Below are formation energy and band gap of 15 crystals of space group Cm. They come from PBE calculations run in VASP.

```
crystal       formation energy (eV/atom)  band gap (eV)
SrHfAs6                            -0.36          0.000
HfTi2GeO8                          -2.79          2.411
K2Pt4Se3S3                         -0.67          1.047
Y3AlInN5                           -1.11          1.850
In8SbP7                            -0.20          0.000
ScGa3In2N6                         -0.42          0.983
Mg2Zn2Cd2S5O                       -1.03          1.294
Mg3Zn2CdO6                         -1.96          1.373
Ge9Sn                               0.02          0.000
LiZrTiBiO6                         -2.49          3.030
Al3GaB2AsP5                        -0.31          0.757
Al3In2As4N                         -0.32          0.000
NbVW2                              -0.04          0.000
Sc3FeBC3                           -0.46          0.000
Al5In2As6P                         -0.42          1.008
```

The band gap and the formation energy tend to move in opposite directions. The tendency does not hold for Al3GaB2AsP5 and Sc3FeBC3. Al3GaB2AsP5 has a larger band gap (0.757 eV vs. 0.000 eV). Its formation energy is nonetheless higher (-0.31 eV/atom vs. -0.46 eV/atom). Averaged over the 4 crystals that contain oxygen, the band gap is 2.027 eV. The remaining crystals give 0.513 eV.